## Density of states near the Fermi level, lattice parameter c and mean nearest-neighbour distance across a set of crystals of space group P4/mbm that contain boron

These 8 crystals of space group P4/mbm that contain boron are listed with their density of states near the Fermi level, lattice parameter c and mean nearest-neighbour distance, which we calculated with r2SCAN in the unnamed plane-wave code.

```
crystal	DOS within 0.2 eV of the Fermi level (states/eV per atom)	c (Å)	mean nearest-neighbour distance (Å)
Hf3B2	0.9	3.49	2.28
Ta3B2	0.2	3.29	2.24
Nb3B2	0.3	3.29	2.23
Mo3B2	0.5	3.14	2.19
Nb2CrB2	0.3	3.24	2.17
Ta2CrB2	0.3	3.22	2.17
Ti2CrB2	0.5	3.13	2.12
V3B2	0.3	3.01	2.08
```

The largest lattice parameter c belongs to Hf3B2, at 3.49 Å, and the smallest lattice parameter c to V3B2, at 3.01 Å. Sort by lattice parameter c and the mean nearest-neighbour distance mostly climbs along, though a few crystals step out of line. Take Nb2CrB2 and Mo3B2: the lattice parameter c is larger for Nb2CrB2 (3.24 Å against 3.14 Å), but the mean nearest-neighbour distance is smaller (2.17 Å against 2.19 Å).